### The distance to the site's neighbours and density of states near the Fermi level of point defects in crystals that contain molybdenum

This table gathers distance to the site's neighbours and density of states near the Fermi level for 12 point defects in crystals that contain molybdenum. All of them came from PBEsol calculations run in VASP.

| crystal | crystal structure | defect | mean distance to neighbours (Å) | DOS within 0.4 eV of the Fermi level (states/eV per atom) |
|---|---|---|---|---|
| MoSiC2 | P-4m2 | 6.25% B | 2.0608 | 0.608 |
| GaMo2C | P6_3/mmc | 25% N | 2.0833 | 0.611 |
| MoC | WC type | 25% Mn | 2.1193 | 0.306 |
| WMo2C3 | P-6m2 | Cr-doped, cell of 24 atoms | 2.1341 | 0.226 |
| RuMo7N8 | P-3m1 | 14.3% Nb | 2.2372 | 0.470 |
| NbMoN2 | Pmm2 | 25% Sb | 2.3646 | 0.397 |
| ZrMo2 | cubic Laves | Ni-doped, cell of 24 atoms | 2.6323 | 0.768 |
| CrMo2N3 | P-6m2 | 25% Sb | 2.6370 | 0.518 |
| WMoSi3Ge | Cm | 25% As | 2.6624 | 0.183 |
| WMoSb2P2 | Cm | 8.33% Te | 2.7081 | 0.292 |
| Al5Mo3 | Pmmm | 16.7% Nb | 2.8133 | 0.616 |
| Mo3Si | Pm-3n | 4.17% W | 2.8279 | 0.482 |

Across these crystals, the density of states near the Fermi level and the distance to the site's neighbours appeared to vary independently. The mean density of states near the Fermi level was 0.234 states/eV per atom for the 3 crystals that contain tungsten and 0.531 states/eV per atom for the remainder.